### Table of static permittivity and birefringence for crystals of three elements

Here the calculated static permittivity and birefringence are shown for 15 crystals of three elements. The values come from PBE calculations carried out in Quantum ESPRESSO.

| crystal | structure | static relative permittivity | birefringence, extraordinary less ordinary index |
|---|---|---|---|
| InPS4 | I-4 | 9.1 | 0.0837 |
| ScAlN2 | P-4m2 | 11.3 | 0.0376 |
| Li2ZrF6 | P-31m | 10.7 | 0.0118 |
| SnCO4 | I-4 | 7.6 | 0.0099 |
| LiAsF6 | R-3 | 6.4 | 0.0035 |
| AlPO4 | I-4 | 3.9 | 0.0034 |
| GeC2N4 | Pn-3m | 4.9 | 0.0000 |
| Mg4Se3S | Pm-3m | 23.3 | 0.0000 |
| LiMgAs | half-Heusler | 13.0 | 0.0000 |
| Ca3PbF8 | Pm-3m | 12.0 | 0.0000 |
| CsClO4 | F-43m | 5.9 | 0.0000 |
| Na3LiI4 | P-43m | 4.6 | 0.0000 |
| CsNaF2 | R-3m | 11.6 | -0.0268 |
| MgZnS2 | P-4m2 | 8.0 | -0.0339 |
| GaBO3 | R-3c | 11.1 | -0.1144 |

Looking at the birefringence column, InPS4 comes out on top with 0.0837 and GaBO3 at the bottom with -0.1144. For these crystals, the static permittivity does not follow the birefringence in any clear way.